The table below lists the electron affinity and minimum direct gap of 6 films that contain tellurium. All values were calculated with r2SCAN in VASP 6.6.1. The crystal structures had been relaxed beforehand with PBEsol.

```
crystal	crystal structure	film	electron affinity (eV)	minimum direct gap (eV)
ZrGeTe4(110)	Cmc2_1	11.5 Å	4.22	0.76
LiSbTe2(10-10)	P-3m1	14.8 Å	4.05	1.17
AgInTe2(11-20)	P3m1	9.1 Å	4.14	1.19
Sb2TeSeS(010)	P2_1/m	8.1 Å	3.75	1.55
CdTe(110)	zinc blende	4.6 Å	3.15	2.40
MgTe(11-20)	wurtzite	11.4 Å	2.86	3.32
```

Among these crystals, ZrGeTe4(110) had the smallest minimum direct gap (0.76 eV) and MgTe(11-20) the largest (3.32 eV). In most cases, a larger electron affinity was accompanied by a smaller minimum direct gap. A comparison of AgInTe2(11-20) and LiSbTe2(10-10) gave a contrary result: AgInTe2(11-20) had a larger electron affinity (4.14 eV, against 4.05 eV for LiSbTe2(10-10)), but its minimum direct gap was larger (1.19 eV, against 1.17 eV).